Maximum atomic spin moment and maximum gap near the Fermi level, point defects in crystals that contain zirconium

Maximum atomic spin moment and maximum gap near the Fermi level of 6 point defects in crystals that contain zirconium, from LDA calculations in Quantum ESPRESSO 7.5. Crystal structures relaxed with PBEsol before these calculations.

| crystal | crystal structure | defect | max. spin moment of an atom (μB) | max. gap near the Fermi level (eV) |
|---|---|---|---|---|
| Mg2ZrO4 | Imma | Zr vacancy, cell of 27 atoms | 0.63 | 3.24 |
| ZrHfO4 | P2_1 | 12.5% N | 0.57 | 2.32 |
| ZrTiSi2O8 | Pm | 6.25% N | 0.49 | 2.79 |
| ZrHf3O8 | Pmm2 | Nb-doped, cell of 24 atoms | 0.44 | 3.52 |
| ZrO2 | P4_2/nmc | Nb-doped, cell of 24 atoms | 0.41 | 3.53 |
| Zr3HfO8 | Amm2 | Zr vacancy (site 1 of 2), cell of 23 atoms | 0.00 | 3.56 |

Crystals with a larger maximum gap near the Fermi level mostly have a smaller maximum atomic spin moment. An exception is the Zr vacancy in Mg2ZrO4: its maximum gap near the Fermi level is larger than that of ZrHfO4 with 12.5% N (3.24 eV against 2.32 eV), yet its maximum atomic spin moment is larger (0.63 μB against 0.57 μB). Nb-doped ZrHf3O8 and the Zr vacancy in Zr3HfO8 have nearly the same maximum gap near the Fermi level (3.52 eV, 3.56 eV) but clearly different maximum atomic spin moment (0.44 μB, 0.00 μB). The Zr vacancy in Zr3HfO8 has the largest maximum gap near the Fermi level (3.56 eV), and ZrHfO4 with 12.5% N has the smallest maximum gap near the Fermi level (2.32 eV).